### Table of Young's modulus and elastic constant C13 for crystals of four elements

The table lists the Young's modulus and elastic constant C13 of 13 crystals of four elements, calculated with PET-OMat-S in UPET 0.3.1.

| crystal | structure | Young's modulus (GPa) | C13 (GPa) |
|---|---|---|---|
| HgPb2Te2Se | I4/mmm | 43.4 | 15 |
| Al2Ga3As2P3 | R3m | 110.0 | 33 |
| Zn2BeSe2S | P3m1 | 81.7 | 36 |
| Zn4Cd4SeS7 | P3m1 | 59.3 | 38 |
| MnAl2RePb2 | P-4m2 | 102.7 | 40 |
| FePb2TeSe2 | P3m1 | 50.1 | 40 |
| ScTaPd2Ge2 | R3m | 114.3 | 89 |
| Zr5TaSi2C4 | P-3m1 | 265.3 | 113 |
| Ti5TaSi2C4 | P-3m1 | 313.2 | 117 |
| HfTiCoSi2 | I-4m2 | 135.8 | 123 |
| ZrHfTiN3 | I4mm | 349.1 | 128 |
| Ti2NbAlRu4 | R-3m | 280.1 | 146 |
| ZrTi3Nb2N6 | P3m1 | 332.7 | 210 |

Where the Young's modulus is higher, the elastic constant C13 is usually higher too. The tendency does not hold for Al2Ga3As2P3 and FePb2TeSe2. With 110.0 GPa against 50.1 GPa, Al2Ga3As2P3 leads in Young's modulus, while its elastic constant C13 of 33 GPa is lower than the 40 GPa of FePb2TeSe2. Averaged over the 5 crystals that contain titanium, the elastic constant C13 is 145 GPa, compared with 50 GPa for the rest.